Silver-doped crystals: distance to the site's neighbours and substitution energy

The table below lists distance to the site's neighbours and substitution energy for 12 silver-doped crystals. All values are calculated, using MACE-MPA-0 in MACE.

| crystal | crystal structure | defect | mean distance to neighbours (Å) | substitution energy (eV) |
|---|---|---|---|---|
| Na2Pt | Cmcm | Ag-doped, +1.5% biaxial strain in the (10-10) plane, cell of 24 atoms | 3.235 | -0.4 |
| PtIrMo6 | Pm-3 | Ag-doped, cell of 32 atoms | 2.821 | 2.2 |
| MnSe | NiAs type | Ag-doped, cell of 36 atoms | 2.820 | 0.2 |
| TiZnGa2 | P4/mmm | Ag-doped, cell of 32 atoms | 2.812 | 0.5 |
| Cd3Hg3Te4Se2 | Cm | Ag-doped, cell of 24 atoms | 2.769 | 0.1 |
| CdCu2SnTe2Se2 | Fmm2 | Ag-doped, cell of 32 atoms | 2.716 | 0.1 |
| Al8CdCu3 | Cmmm | Ag-doped, cell of 24 atoms | 2.645 | 0.5 |
| Fe | bcc | Ag-doped, cell of 32 atoms | 2.575 | 1.7 |
| PtS | P4_2/mmc | Ag-doped, cell of 32 atoms | 2.456 | 0.8 |
| CaZnO2 | P3m1 | Ag-doped, cell of 48 atoms | 2.366 | 5.5 |
| ZnGeN2 | Pna2_1 | Ag-doped, cell of 32 atoms | 2.241 | 2.6 |
| Si3GeO8 | Cmmm | Ag-doped, cell of 24 atoms | 2.021 | 10.2 |

Ag-doped Si3GeO8 has the highest substitution energy, at 10.2 eV. Ag-doped Na2Pt has the lowest, at -0.4 eV. Substitution energy and distance to the site's neighbours tend to go opposite ways. Where the substitution energy is higher, the distance to the site's neighbours is usually smaller. Ag-doped PtIrMo6 and Ag-doped CdCu2SnTe2Se2 go against this. Ag-doped PtIrMo6 has the higher substitution energy of the two (2.2 eV against 0.1 eV), but its distance to the site's neighbours is larger: 2.821 Å against 2.716 Å.

The defect energies assume neutral defects. Atoms are exchanged with the pure elements.